### Crystals of space group P3m1 and their calculated longitudinal speed of sound and density

The values in the table come from PBEsol calculations in Quantum ESPRESSO and give the longitudinal speed of sound and density of 12 crystals of space group P3m1.

```
crystal     longitudinal speed of sound (km/s)  density (g/cm³)
Si3Sn                                     5.96             3.63
Al4SbAs3                                  5.40             3.87
Al2SbAs                                   5.09             4.02
MgCdSeS                                   4.31             4.06
AlIn2AsP2                                 5.07             4.45
Ga3P2N                                    6.06             4.62
Zn2Cd2SeS3                                4.43             4.85
ZnBeTeSe                                  4.53             5.27
Ag2ICl                                    2.74             5.33
InAlN2                                    6.94             5.46
Ge3C                                      5.27             5.62
TaVN                                      6.26            11.53
```

Across the table, the density gives no clear indication of the longitudinal speed of sound. Of the crystals in the table, 3 contain nitrogen. Their mean density is 7.20 g/cm³, that of the others 4.57 g/cm³.